The table below lists the density of states near the Fermi level, density and lattice parameter a of 12 crystals of space group P3m1 that contain sulfur, calculated with rev-vdW-DF2 in VASP 6.6.1.

| crystal | DOS within 0.2 eV of the Fermi level (states/eV per atom) | density (g/cm³) | a (Å) |
|---|---|---|---|
| ZrVMoS6 | 0.362 | 4.24 | 3.381 |
| MoSnS4 | 0.228 | 4.65 | 3.473 |
| Ti2NbSe4S2 | 0.420 | 5.08 | 3.454 |
| ReSnS4 | 0.432 | 5.83 | 3.526 |
| TiWSeS3 | 0.282 | 5.94 | 3.315 |
| Mo2Se3S | 0.379 | 6.44 | 3.268 |
| TaNbSe2S2 | 0.854 | 6.58 | 3.391 |
| HfNbTe3S | 0.643 | 7.23 | 3.686 |
| ReSnTe3S | 0.634 | 8.02 | 3.300 |
| Ta2ReSe4S2 | 0.740 | 8.02 | 3.387 |
| Ta2WSe4S2 | 0.551 | 8.04 | 3.351 |
| TaReTe2S2 | 0.877 | 8.67 | 3.449 |

The lattice parameter a ranges from 3.268 Å for Mo2Se3S to 3.686 Å for HfNbTe3S. Sorting by the lattice parameter a does not put the density in any recognisable order here. The lattice parameter a barely separates Ti2NbSe4S2 and TaReTe2S2, at 3.454 Å and 3.449 Å. The density does: 5.08 g/cm³ against 8.67 g/cm³. Splitting the table helps here: 3 crystals contain niobium, with a mean lattice parameter a of 3.510 Å, while the other crystals average 3.383 Å.